This exercise uses calculated data for 11 indium-doped crystals. The table gives maximum atomic spin moment and change in volume per atom, obtained with PBEsol in VASP.

```json
[
  {"crystal": "FeCo", "crystal structure": "CsCl type", "defect": "In-doped, cell of 32 atoms", "max. spin moment of an atom (μB)": 2.69, "change in volume (%)": 2.4},
  {"crystal": "Fe3Sn", "crystal structure": "Fm-3m", "defect": "In-doped, cell of 32 atoms", "max. spin moment of an atom (μB)": 2.54, "change in volume (%)": 0.2},
  {"crystal": "ZrHfO4", "crystal structure": "P2_1/m", "defect": "In-doped, cell of 24 atoms", "max. spin moment of an atom (μB)": 0.38, "change in volume (%)": 1.2},
  {"crystal": "Al9Co7", "crystal structure": "Pm-3m", "defect": "In-doped, cell of 32 atoms", "max. spin moment of an atom (μB)": 0.35, "change in volume (%)": 2.0},
  {"crystal": "CaMgS2", "crystal structure": "R-3m", "defect": "In-doped, cell of 28 atoms", "max. spin moment of an atom (μB)": 0.33, "change in volume (%)": 2.1},
  {"crystal": "Mg2SeS", "crystal structure": "R3m", "defect": "In-doped, cell of 28 atoms", "max. spin moment of an atom (μB)": 0.24, "change in volume (%)": 2.0},
  {"crystal": "Zn2SeS", "crystal structure": "R3m", "defect": "In-doped, cell of 28 atoms", "max. spin moment of an atom (μB)": 0.23, "change in volume (%)": 3.1},
  {"crystal": "Zn2TeS", "crystal structure": "R3m", "defect": "In-doped, cell of 28 atoms", "max. spin moment of an atom (μB)": 0.22, "change in volume (%)": 2.6},
  {"crystal": "ZnSe", "crystal structure": "zinc blende", "defect": "In-doped, cell of 32 atoms", "max. spin moment of an atom (μB)": 0.19, "change in volume (%)": 2.8},
  {"crystal": "Mg2SiO4", "crystal structure": "spinel", "defect": "In-doped, cell of 28 atoms", "max. spin moment of an atom (μB)": 0.16, "change in volume (%)": 6.4},
  {"crystal": "Ge2SiN4", "crystal structure": "I-42d", "defect": "In-doped, cell of 28 atoms", "max. spin moment of an atom (μB)": 0.11, "change in volume (%)": 3.2}
]
```

The change in volume per atom and the maximum atomic spin moment are roughly opposed here. A larger change in volume per atom generally comes with a smaller maximum atomic spin moment. An example against the trend is In-doped FeCo compared with In-doped Al9Co7. With 2.4 % against 2.0 %, In-doped FeCo has the larger change in volume per atom. Its maximum atomic spin moment, however, is larger: 2.69 μB against 0.35 μB. For In-doped FeCo the maximum atomic spin moment is 2.69 μB, the largest value in the table. For In-doped Ge2SiN4 it is 0.11 μB, the smallest value.